We calculated the band gaps of 8 crystals of space group R-3m with optB88-vdW. The calculations were run in VASP 6.6.1. The results are in the table. The structures used here come from an earlier relaxation with r2SCAN+D3(BJ). The column with the mean atomic mass needs no calculation. The formula is enough to find it.

```
crystal     mean atomic mass (u)  band gap (eV)
TaSe2                      113.0            0.0
SnS2                        60.9            1.3
ZrO2                        41.1            4.0
ZrS2                        51.8            0.9
La2SeCl2F2                  66.5            2.6
ZrSe2                       83.1            0.4
ZrTe2                      115.5            0.0
In2Te3                     122.5            0.0
```

There is a trend in the table. Crystals with a higher mean atomic mass tend to have a smaller band gap. The trend does not hold for La2SeCl2F2 and ZrS2. La2SeCl2F2 has a mean atomic mass of 66.5 u and ZrS2 one of 51.8 u. Still, the band gap of La2SeCl2F2 is larger: 2.6 eV against 0.9 eV. In the series ZrO2 4.0 eV, ZrS2 0.9 eV, ZrSe2 0.4 eV, ZrTe2 0.0 eV, one element moves down its group. The band gap goes down every time.